Calculated values of minimum direct gap and effective electron mass for crystals that contain germanium

The following table contains the calculated minimum direct gap and effective electron mass for 17 crystals that contain germanium. All values were obtained with PBEsol in VASP 6.6.1.

```
crystal           minimum direct gap (eV)  electron mass (mₑ)
SiGeO4 (P-3m1)                      3.881               0.483
AlAgGe2O6 (R-3)                     1.967               0.356
HfGeO4 (R-3m)                       4.473               0.732
ZrGe5N8 (R-3m)                      0.833               0.180
GeSnO4 (R-3m)                       2.016               0.299
Si4GePbN8 (Pm)                      1.643               0.513
Si3Ge2SnN8 (Cc)                     2.783               0.356
Si7Ge (R3m)                         1.258               0.263
Hf2GeN4 (P2_1/m)                    1.567               0.442
GeC (R-3m)                          1.696               0.300
MgAl2GeN4 (I-4)                     2.995               0.273
GeSnC14 (P-4m2)                     1.685               0.411
Rb3AuGe4 (Pmmn)                     0.994               0.679
Ag6MoGeS8 (Pm)                      0.870               0.917
HfSiGe2O8 (Cmmm)                    2.264               0.332
SiGeSeS3 (P1)                       2.109               0.703
GeO2 (P6_422)                       3.274               0.388
```

In this set of crystals, the minimum direct gap varied without any apparent dependence on the effective electron mass. With 0.917 mₑ, Ag6MoGeS8 showed the largest effective electron mass of all entries. At the other end, the effective electron mass of ZrGe5N8 was 0.180 mₑ.